For 8 sheets that contain selenium, the band gap, effective hole mass and effective electron mass given below were calculated with LDA using GPAW 26.7.0.

| crystal | form | band gap (eV) | hole mass (mₑ) | electron mass (mₑ) |
|---|---|---|---|---|
| Pt2Sn2Se7S | single layer | 0.70 | 0.4 | 0.7 |
| CdSnSe2 | single layer | 1.42 | 0.6 | 0.3 |
| PtSnSe4 | single layer | 0.73 | 0.4 | 0.4 |
| MnSnP2Se6 | single layer | 0.47 | 0.7 | 1.1 |
| Ga2TeSe | single layer | 1.25 | 0.2 | 0.1 |
| HgSnSe2 | single layer | 1.31 | 0.7 | 0.3 |
| MoSe2 | 3 layers | 0.91 | 1.0 | 0.6 |
| Ga4TeSe2S | single layer | 1.56 | 0.2 | 0.2 |

On the whole, the band gap falls as the effective electron mass rises, though the trend admits exceptions. CdSnSe2 has a larger effective electron mass than Ga2TeSe (0.3 mₑ against 0.1 mₑ), yet its band gap is larger, at 1.42 eV against 1.25 eV. Of all entries, the largest band gap belongs to Ga4TeSe2S (1.56 eV) and the smallest band gap to MnSnP2Se6 (0.47 eV).